Listed are 6 crystals that contain iridium together with their Fermi velocity and density of states near the Fermi level. The numbers come from calculations with RPBE, run in GPAW 26.7.0. The geometries used here come from an earlier relaxation with PBEsol, not with the method that produced the tabulated values. The mean atomic mass column is derived from the formula and is not a computed property.

| crystal | mean atomic mass (u) | mean Fermi velocity (×10⁵ m/s) | DOS within 0.2 eV of the Fermi level (states/eV per atom) |
|---|---|---|---|
| PtIrW2 (Pmm2) | 188.75 | 5.478 | 0.5 |
| AgIrW2 (Pmm2) | 166.94 | 3.941 | 0.7 |
| CuIrW2 (Pmm2) | 155.86 | 4.043 | 0.6 |
| Co2Ir (CdI2 type) | 103.36 | 3.222 | 1.3 |
| CoIr2 (CdI2 type) | 147.79 | 4.655 | 1.1 |
| Al2PtIr (P4/mmm) | 110.32 | 5.401 | 0.4 |

Looking down the table, you will see that a lower Fermi velocity mostly comes with a higher density of states near the Fermi level, although not in every case. A case that breaks the pattern is PtIrW2. Its density of states near the Fermi level of 0.5 states/eV per atom is higher than the 0.4 states/eV per atom of Al2PtIr, and yet its Fermi velocity, at 5.478 ×10⁵ m/s, is higher than the 5.401 ×10⁵ m/s of Al2PtIr. For the 3 entries that contain tungsten, the density of states near the Fermi level averages 0.6 states/eV per atom. For all other entries the average is 0.9 states/eV per atom. Of all entries, Co2Ir has the highest density of states near the Fermi level (1.3 states/eV per atom) and Al2PtIr has the lowest density of states near the Fermi level (0.4 states/eV per atom).